Crystals that contain silicon: minimum direct gaps

Using SIESTA with PW91, we computed the minimum direct gaps of 6 crystals that contain silicon. The table summarizes the results. The structures had been relaxed beforehand with LDA. The mean atomic mass column is taken from the formulas rather than computed.

| crystal | structure | minimum direct gap (eV) | mean atomic mass (u) |
|---|---|---|---|
| ZrSi4GeN8 | R3m | 1.3 | 28 |
| ZrSi3O8 | Cmmm | 2.8 | 25 |
| In2Si2O7 | C2/m | 3.1 | 36 |
| SnSiO4 | Cmmm | 2.2 | 35 |
| Si4GePbN8 | R3m | 1.2 | 36 |
| HfSi4GeN8 | R3m | 1.5 | 34 |

Of all entries, In2Si2O7 has the largest minimum direct gap, at 3.1 eV, and Si4GePbN8 the smallest, at 1.2 eV. Here the minimum direct gap does not follow the mean atomic mass in any obvious way. Averaged over the 3 entries that contain germanium, the minimum direct gap is 1.3 eV. For the rest it is 2.7 eV.